The surface energy and mean nearest-neighbour distance shown here were calculated for 8 films that contain nickel with MACE at the MACE-MPA-0 level.

| crystal | crystal structure | film | surface energy (J/m²) | mean nearest-neighbour distance (Å) |
|---|---|---|---|---|
| MnNiSb(110) | half-Heusler | 6.3 Å | 1.1 | 2.52 |
| Mg4Ni3(001) | C2/m | 5.3 Å | 1.1 | 2.49 |
| TiNiSi4(101) | P4/mmm | 6.3 Å | 1.2 | 2.36 |
| NiAs2(010) | Pnnm | 14.4 Å | 0.7 | 2.36 |
| NiSi(001) | P2_13 | 11.3 Å | 1.2 | 2.33 |
| NiPtSi2(010) | Pmc2_1 | 11.6 Å | 1.8 | 2.32 |
| NiIrSi2(010) | Pmc2_1 | 6.0 Å | 2.4 | 2.30 |
| NiMoP2(11-20) | P6_3/mmc | 6.6 Å | 1.7 | 2.27 |

No crystal in the table exceeds the surface energy of NiIrSi2(010), 2.4 J/m², and none falls below that of NiAs2(010), 0.7 J/m². Crystals with higher surface energies mostly have smaller mean nearest-neighbour distances.

Compare MnNiSb(110) and NiAs2(010). With 1.1 J/m², the surface energy of MnNiSb(110) is higher than the 0.7 J/m² of NiAs2(010), yet its mean nearest-neighbour distance, 2.52 Å, is larger than 2.36 Å. Averaged over the 4 crystals that contain silicon, the surface energy is 1.6 J/m². For the remaining crystals it is 1.1 J/m².